# Crystals of space group Pm that contain nitrogen compared by mean nearest-neighbour distance and density

The table lists mean nearest-neighbour distance and density for 11 crystals of space group Pm that contain nitrogen, calculated with PET-OMAD-S in UPET. The mean atomic mass is fixed by the chemical formula rather than computed.

<table>
<tr><th>crystal</th><th>mean atomic mass (u)</th><th>mean nearest-neighbour distance (Å)</th><th>density (g/cm³)</th></tr>
<tr><td>Ta3Nb5N8</td><td>70.0</td><td>2.19</td><td>11.12</td></tr>
<tr><td>TiTa2CN2</td><td>75.0</td><td>2.08</td><td>11.20</td></tr>
<tr><td>Zr3TiNb2N6</td><td>49.3</td><td>2.18</td><td>7.47</td></tr>
<tr><td>YSc2AlN4</td><td>32.7</td><td>2.03</td><td>4.07</td></tr>
<tr><td>Hf2Ti2CN</td><td>79.8</td><td>2.14</td><td>9.48</td></tr>
<tr><td>MgSiGeSnN4</td><td>37.5</td><td>1.86</td><td>4.93</td></tr>
<tr><td>Ge2SnN4</td><td>45.7</td><td>1.87</td><td>5.61</td></tr>
<tr><td>TiNb2CN2</td><td>45.6</td><td>2.08</td><td>6.82</td></tr>
<tr><td>AlIn7N8</td><td>58.9</td><td>2.09</td><td>6.60</td></tr>
<tr><td>Ga2InBN4</td><td>40.1</td><td>1.79</td><td>6.24</td></tr>
<tr><td>AlGaAsN</td><td>46.4</td><td>2.03</td><td>4.39</td></tr>
</table>

Crystals with a larger mean nearest-neighbour distance mostly have a higher mean atomic mass as well. The tendency does not hold for Zr3TiNb2N6 and TiTa2CN2. The mean nearest-neighbour distance of Zr3TiNb2N6 is larger, at 2.18 Å against 2.08 Å, but its mean atomic mass is lower: 49.3 u against 75.0 u. No crystal here exceeds the mean nearest-neighbour distance of Ta3Nb5N8, which is 2.19 Å, and none falls below that of Ga2InBN4, which is 1.79 Å.

These results do not show that each crystal can be made. Some of them exist only on paper.